# Computed Debye temperature, longitudinal speed of sound and minimum optical phonon frequency for crystals of four elements

For 9 crystals of four elements I have computed the Debye temperature, longitudinal speed of sound and minimum optical phonon frequency with MACE-MPA-0, using MACE 0.3.16. The results are collected in the table below.

| crystal | elastic Debye temperature (K) | longitudinal speed of sound (km/s) | min. optical phonon at Γ (cm⁻¹) |
|---|---|---|---|
| HgSiBiN (P3m1) | 146.87 | 2.9 | 26.1 |
| NiCu2Ag3Sn2 (Pmm2) | 209.26 | 3.5 | 24.0 |
| CdAu2Ru2Ge (P-6m2) | 208.26 | 3.9 | -84.6 |
| LiGaNi3Cu3 (Amm2) | 355.52 | 4.8 | 100.1 |
| Zr2TeSO2 (P2_1) | 300.71 | 5.0 | 101.7 |
| PaBa2NdO6 (Fm-3m) | 340.73 | 5.2 | -159.8 |
| LaZnPO (R-3m) | 369.07 | 5.5 | 71.4 |
| LaGdV2O8 (I-4m2) | 382.30 | 5.8 | 104.4 |
| Mg4SiGe3N8 (P1) | 576.90 | 7.6 | 116.6 |

No crystal in the table exceeds Mg4SiGe3N8 in minimum optical phonon frequency (116.6 cm⁻¹), and none falls below PaBa2NdO6 (-159.8 cm⁻¹). On the whole, crystals with a higher Debye temperature also have a higher minimum optical phonon frequency, although the rule is not without exceptions. A counterexample: PaBa2NdO6 (Debye temperature 340.73 K, minimum optical phonon frequency -159.8 cm⁻¹) and HgSiBiN (Debye temperature 146.87 K, minimum optical phonon frequency 26.1 cm⁻¹). The Debye temperature of PaBa2NdO6 is higher, yet its minimum optical phonon frequency is lower.

A negative frequency in the table below is my shorthand for an imaginary one, and its presence tells us that this form of the structure is unstable. Whether all of these crystals can be synthesised is not something these calculations reveal, and some of them exist only on paper.